## Defect formation energy, maximum shift of a host atom and outward shift of the neighbours for point defects in crystals that contain silicon

The table lists the defect formation energy, maximum shift of a host atom and outward shift of the neighbours of 16 point defects in crystals that contain silicon. All values were calculated with PET-OMat-S in UPET.

\begin{tabular}{lrrrrr}
\hline
crystal & crystal structure & defect & defect formation energy (eV) & max. shift of a host atom (Å) & mean outward shift of neighbours (Å) \\
\hline
SiC & Imm2 & Si vacancy, +2.25\% biaxial strain in the (110) plane, cell of 31 atoms & 7.625 & 0.234 & 0.20 \\
Si3Ge3N8 & R3 & N vacancy (next to 1 Ge and 2 Si), cell of 27 atoms & 3.599 & 0.212 & -0.02 \\
WMoSi4 & C2/m & W vacancy, cell of 35 atoms & 3.453 & 0.062 & -0.04 \\
TiPtSi & I-4m2 & Pt-on-Ti antisite, −0.8\% biaxial strain in the (001) plane, cell of 24 atoms & 3.319 & 0.078 & 0.08 \\
SiGeO4 & P2\_1/c & Ge-on-Si antisite, cell of 36 atoms & 3.062 & 0.090 & 0.08 \\
NbWMoSi6 & Fmm2 & Si vacancy (next to 1 Mo, 1 Nb, 5 Si and 3 W), cell of 26 atoms & 2.657 & 0.086 & 0.00 \\
Mg2Si & antifluorite & Mg-on-Si antisite, cell of 24 atoms & 2.538 & 0.077 & 0.08 \\
CoIrSi4 & P4/mmm & Si-on-Co antisite, cell of 24 atoms & 2.531 & 0.167 & 0.17 \\
SiGe6Sn5 & P31m & Sn vacancy (site 1 of 2), cell of 35 atoms & 2.304 & 0.520 & -0.44 \\
PtIrSi2 & Pmc2\_1 & Ir vacancy, cell of 31 atoms & 2.242 & 0.133 & -0.05 \\
WMoSi3Ge & Amm2 & W-on-Ge antisite, cell of 36 atoms & 2.020 & 0.021 & 0.00 \\
AlCuSiSe4 & I-4 & Cu-on-Si antisite, cell of 35 atoms & 2.003 & 0.092 & 0.07 \\
TiIrSi & Pnma & Si-on-Ir antisite, cell of 24 atoms & 1.887 & 0.106 & 0.06 \\
MnNi2Si & Heusler & Si-on-Ni antisite, cell of 32 atoms & 1.512 & 0.125 & 0.05 \\
Ni3Pt5Si6Ge2 & Pm & Si vacancy (site 6 of 6), cell of 31 atoms & 1.318 & 0.146 & 0.02 \\
Si3C & P3m1 & C-on-Si antisite (next to 1 C), cell of 36 atoms & 0.231 & 0.334 & -0.33 \\
\hline
\end{tabular}

In this set, the outward shift of the neighbours does not follow the maximum shift of a host atom. Split the table by whether the crystals contain molybdenum. The 3 that do have a mean maximum shift of a host atom of 0.056 Å. The others have 0.178 Å. Of all entries, the Sn vacancy in SiGe6Sn5 shows the largest maximum shift of a host atom, 0.520 Å. At the other end is the W-on-Ge antisite in WMoSi3Ge, with 0.021 Å.

All defects are taken as neutral. Defect energies refer to exchange of atoms with the pure elements.